Density and mean nearest-neighbour distance of crystals of three elements

The table below lists the density and mean nearest-neighbour distance of 10 crystals of three elements, as calculated with PET-MAD-S 1.6 in UPET. The mean atomic mass given in the table is not a result of the calculations but follows directly from the formula.

```
crystal,mean atomic mass (u),density (g/cm³),mean nearest-neighbour distance (Å)
GeSn2Se3 (P-3m1),91.2,5.89,2.929
Zn2SiO4 (I-42d),31.8,4.68,1.730
Al2BAs3 (I-4m2),48.3,4.06,2.309
LiPbN (P4_2/mmc),76.0,7.48,2.136
Al3Ga3Au2 (P-4m2),85.5,8.84,2.814
CaBe2P2 (P-3m1),24.0,2.48,2.349
In5BN6 (P31m),55.7,6.91,1.908
HfNb3N4 (Pmm2),64.2,9.80,2.214
La3Si2F (P-4m2),82.0,4.88,2.794
GaMo6As (Pm-3),90.0,9.89,2.539
```

In general, the mean atomic mass increases with the mean nearest-neighbour distance, although the correspondence is not strict. CaBe2P2 departs from this trend. Its mean nearest-neighbour distance is larger than that of LiPbN (2.349 Å against 2.136 Å), yet its mean atomic mass is lower (24.0 u against 76.0 u). The mean nearest-neighbour distance is largest for GeSn2Se3, at 2.929 Å, and smallest for Zn2SiO4, at 1.730 Å.